This entry collects 9 crystals that contain nitrogen. For each one I list the volume per atom and density, calculated in VASP 6.6.1 at the PBE level.

```
crystal            volume per atom (Å³)  density (g/cm³)
Ti5N2O3 (P-6m2)                     9.8             5.33
SiN (wurtzite)                      9.9             3.53
SiN (R3m)                          12.3             2.84
YNbN2 (P-3m1)                      12.8             6.82
Mo3N (Cu3Au type)                  13.8             9.11
SrAuN2 (P4/mmm)                    14.4             9.00
Ga2PN (R3m)                        16.2             4.72
Mg3ZrN2 (C2/m)                     16.3             3.27
Zn2Sn5N (P-3m1)                    21.9             7.01
```

Of all rows, Zn2Sn5N shows the largest volume per atom, at 21.9 Å³. The smallest volume per atom belongs to Ti5N2O3, at 9.8 Å³. I checked whether the density tracks the volume per atom, and in this set it does not in any clear way. Reminder for myself: mean atomic mass (u) divided by volume per atom (Å³), times 1.6605, is the density in g/cm³.